**Shear modulus and elastic constant C11 of crystals with the rock-salt structure**

The table below lists the shear modulus and elastic constant C11 of 6 crystals with the rock-salt structure, all calculated with rVV10 in Quantum ESPRESSO.

| crystal | shear modulus (GPa) | C11 (GPa) |
|---|---|---|
| ZrSi | 46.2 | 259.57 |
| ScN | 155.0 | 386.56 |
| InN | 91.8 | 239.18 |
| MgO | 119.4 | 275.13 |
| ZrN | 141.1 | 501.21 |
| ZrAs | 55.8 | 273.91 |

Across the table, shear moduli run from 46.2 GPa for ZrSi to 155.0 GPa for ScN. Crystals with a higher elastic constant C11 tend to have a higher shear modulus as well. ZrSi and InN do not fit the pattern. The elastic constant C11 of ZrSi, 259.57 GPa, is higher than that of InN, 239.18 GPa, but its shear modulus is lower: 46.2 GPa versus 91.8 GPa. MgO and ZrAs have nearly the same elastic constant C11, 275.13 GPa and 273.91 GPa, yet their shear moduli differ clearly: 119.4 GPa against 55.8 GPa. The 3 crystals that contain nitrogen have a mean shear modulus of 129.3 GPa, against 73.8 GPa for the rest.